The table below lists the bulk modulus, shear modulus, lattice parameter a and formation energy of 7 crystals of space group P-62c, all calculated with PBEsol in the unnamed code.

```
crystal     bulk modulus (GPa)  shear modulus (GPa)  a (Å)  formation energy (eV/atom)
BaInBO3F2                   68                   31  5.005                     -2.7083
BaScBO3F2                   68                   32  4.966                     -3.3434
BaGaBO3F2                   75                   40  4.878                     -2.8496
BaAlBO3F2                   77                   40  4.871                     -3.2211
Ca3Ag3AsP2                  75                   46  6.991                     -0.8101
Mo3AsP2                    225                  130  5.624                     -0.5888
Ta2NbN3                    319                  191  5.184                     -1.3366
```

In most cases, the crystal with the larger lattice parameter a also has the higher formation energy. A counterexample is found in BaScBO3F2 and BaGaBO3F2: 4.966 Å against 4.878 Å in lattice parameter a, so BaScBO3F2 has the larger lattice parameter a, but -3.3434 eV/atom against -2.8496 eV/atom in formation energy, so its formation energy is lower. Of the crystals in the table, Mo3AsP2 has the highest formation energy, -0.5888 eV/atom, and BaScBO3F2 has the lowest, -3.3434 eV/atom.